Band gap, density, mean nearest-neighbour distance and formation energy of crystals of space group P1

For 7 crystals of space group P1, the band gap, density, mean nearest-neighbour distance and formation energy were computed at the PBEsol level with VASP 6.6.1. The table gives the results.

```
crystal      band gap (eV)  density (g/cm³)  mean nearest-neighbour distance (Å)  formation energy (eV/atom)
AlIn7O12               1.1            7.189                                2.068                      -1.799
Hf2Sn2SeS7             0.3            6.146                                2.547                      -0.872
Na2ZnSnO4              1.4            5.287                                2.140                      -1.693
Y2Sc4AlGaN8            0.4            5.090                                2.143                      -1.601
V2SbAsO8               1.2            5.076                                1.790                      -1.907
Nb4AsP3O16             2.2            4.236                                1.762                      -2.191
Si11GeN16              4.3            3.366                                1.735                      -1.172
```

The table shows a tendency for the band gap to drop as the mean nearest-neighbour distance rises. Compare Na2ZnSnO4 and AlIn7O12: the mean nearest-neighbour distance is 2.140 Å for Na2ZnSnO4 and 2.068 Å for AlIn7O12, while the band gap is 1.4 eV and 1.1 eV. Against the tendency, the band gap of Na2ZnSnO4 is larger. No crystal in the table exceeds the mean nearest-neighbour distance of Hf2Sn2SeS7, and none falls below that of Si11GeN16.

A calculation of this kind does not establish that a crystal can be made. Several of the crystals listed exist only on paper.